For this table we calculated the mean nearest-neighbour distance, density and density of states near the Fermi level of 10 crystals that contain vanadium, using vdW-DF-cx as implemented in VASP 6.6.1.

```
crystal            mean nearest-neighbour distance (Å)  density (g/cm³)  DOS within 0.2 eV of the Fermi level (states/eV per atom)
V2CoNi2Si4 (P3m1)                                2.332             5.41                                                        0.6
HfNbV2N4 (P-6m2)                                 2.110             9.18                                                        0.3
VPt2 (Immm)                                      2.679            17.10                                                        0.7
VC (rock salt)                                   2.068             5.91                                                        0.6
VN (P-62m)                                       1.920             5.92                                                        0.3
V2AlC (P6_3/mmc)                                 2.184             4.97                                                        0.6
V2Pd (P4/nmm)                                    2.556             8.50                                                        0.9
Ta3VC4 (Pmmm)                                    2.174            12.56                                                        0.4
VCo2Si (Heusler)                                 2.430             7.40                                                        1.2
VB2 (P6/mmm)                                     1.916             5.16                                                        0.4
```

On the whole, density of states near the Fermi level and mean nearest-neighbour distance rise together here: a higher density of states near the Fermi level usually comes with a larger mean nearest-neighbour distance. An example that goes the other way: the density of states near the Fermi level of VC (0.6 states/eV per atom) is higher than that of Ta3VC4 (0.4 states/eV per atom), and still VC has a smaller mean nearest-neighbour distance, 2.068 Å compared with 2.174 Å. The same happens with VCo2Si and VPt2. Although VCo2Si has a higher density of states near the Fermi level than VPt2 (1.2 states/eV per atom versus 0.7 states/eV per atom), its mean nearest-neighbour distance of 2.430 Å is smaller than that of VPt2, which is 2.679 Å. At the upper end of the mean nearest-neighbour distance range is VPt2, with 2.679 Å. At the lower end is VB2, with 1.916 Å.